### Computed Young's modulus, maximum zone-centre phonon frequency without LO shift, Poisson's ratio and bulk modulus of crystals that contain oxygen

We calculated Young's modulus, maximum zone-centre phonon frequency without LO shift, Poisson's ratio and bulk modulus for 15 crystals that contain oxygen. The runs used MACE-MPA-0+D3(BJ) in MACE 0.3.16. Results are in the table. Caveat: a calculated result does not mean the crystal can be made. Some of these crystals exist only on paper.

| crystal | structure | Young's modulus (GPa) | max. phonon at Γ, no LO shift (cm⁻¹) | Poisson's ratio | bulk modulus (GPa) |
|---|---|---|---|---|---|
| SrCa2O3 | Immm | 98 | 524.3 | 0.315 | 88 |
| MgSn5O6 | Pmm2 | 50 | 596.5 | 0.339 | 51 |
| Ba3Sn2O7 | I4/mmm | 162 | 599.3 | 0.271 | 118 |
| P4S3O3 | C2 | 25 | 664.1 | 0.306 | 21 |
| As4S3O3 | C2 | 25 | 675.6 | 0.310 | 22 |
| La2LuAlO6 | C2/m | 177 | 692.8 | 0.331 | 174 |
| SiPbO3 | Cmcm | 182 | 713.8 | 0.253 | 123 |
| TaPb2BiO6 | C2/m | 105 | 715.0 | 0.364 | 129 |
| Sr3HfGeO7 | I4mm | 210 | 716.4 | 0.251 | 141 |
| NbBiO4 | P2/c | 143 | 732.7 | 0.335 | 144 |
| YAl2Cu3O6 | C2/m | 163 | 732.8 | 0.318 | 150 |
| SrZr2PbO6 | Pmm2 | 148 | 741.8 | 0.320 | 138 |
| BaBrClO6 | Cc | 30 | 913.6 | 0.221 | 18 |
| SnCO4 | I-4 | 35 | 915.5 | 0.341 | 36 |
| MgSiAs2O8 | Amm2 | 97 | 965.7 | 0.269 | 70 |

MgSiAs2O8 has the highest maximum zone-centre phonon frequency without LO shift in the table, at 965.7 cm⁻¹. SrCa2O3 has the lowest, at 524.3 cm⁻¹. Knowing the bulk modulus of a crystal in this table does not help predict its maximum zone-centre phonon frequency without LO shift.